**Maximum zone-centre phonon frequency without LO shift, elastic constant C13, Poisson's ratio and elastic constant C33 for a set of crystals that contain tellurium**

The table below lists the maximum zone-centre phonon frequency without LO shift, elastic constant C13, Poisson's ratio and elastic constant C33 of 8 crystals that contain tellurium, all calculated with PBE+D3(BJ) in GPAW 26.7.0.

| crystal | structure | max. phonon at Γ, no LO shift (cm⁻¹) | C13 (GPa) | Poisson's ratio | C33 (GPa) |
|---|---|---|---|---|---|
| GaTe | P6_3/mmc | 287 | 10.21 | 0.2365 | 36.24 |
| Ga2TeSe | P-6m2 | 297 | 10.93 | 0.2476 | 37.83 |
| GaIn3TeSe3 | P3m1 | 252 | 12.43 | 0.2672 | 39.28 |
| GaIn3Te4 | P3m1 | 240 | 13.47 | 0.2506 | 34.23 |
| Li5GaTeN2 | P4/mmm | 828 | 23.11 | 0.2771 | 163.27 |
| LaGaTe3 | P3m1 | 222 | 23.57 | 0.3118 | 44.72 |
| Sb2TeSeS | R3m | 211 | 25.97 | 0.2382 | 48.98 |
| Bi2Te3 | R-3m | 141 | 27.43 | 0.2424 | 50.05 |

The highest Poisson's ratio in the table belongs to LaGaTe3 (0.3118), the lowest to GaTe (0.2365). No clear trend links the Poisson's ratio to the elastic constant C33 among the entries listed.